For 13 crystals that contain arsenic, the effective electron mass and formation energy were computed at the PBE level with VASP. The results are collected in the table. Mean atomic masses are obtained from the formulas alone and were not calculated.

```
crystal	structure	mean atomic mass (u)	electron mass (mₑ)	formation energy (eV/atom)
AlGaIn4As2P4	Cm	69.14	0.04	-0.3014
AlIn2As2P	Cm	72.91	0.04	-0.3269
Ga8As3P5	Pm	58.59	0.15	-0.3768
Al6SbAs4P	R3	51.19	0.14	-0.4344
ScAlGa2As4	Pc	63.88	0.07	-0.4629
Zr4Co4Sb3As	P-43m	86.74	1.87	-0.7718
Au2AsPO8	C2	52.32	3.15	-1.0303
BiAsO4	Cmcm	57.98	0.50	-1.2681
KMg2Zn2AsO3	Amm2	37.93	0.07	-1.3526
SiAs2O7	P6_3/m	28.99	0.55	-1.5255
LiMnAsO4	I-4	28.69	0.45	-1.5687
Li3AsO4	Pnma	19.97	0.62	-1.9432
Ca6AsPCl6	P4/mmm	39.93	0.46	-2.0307
```

Where the mean atomic mass is higher, the formation energy is, as a rule, higher too. An exception is formed by Zr4Co4Sb3As and Ga8As3P5: the mean atomic mass of Zr4Co4Sb3As (86.74 u) is higher than that of Ga8As3P5 (58.59 u), yet its formation energy (-0.7718 eV/atom) is lower than that of Ga8As3P5 (-0.3768 eV/atom). Of all entries, the formation energy is highest for AlGaIn4As2P4 (-0.3014 eV/atom) and lowest for Ca6AsPCl6 (-2.0307 eV/atom).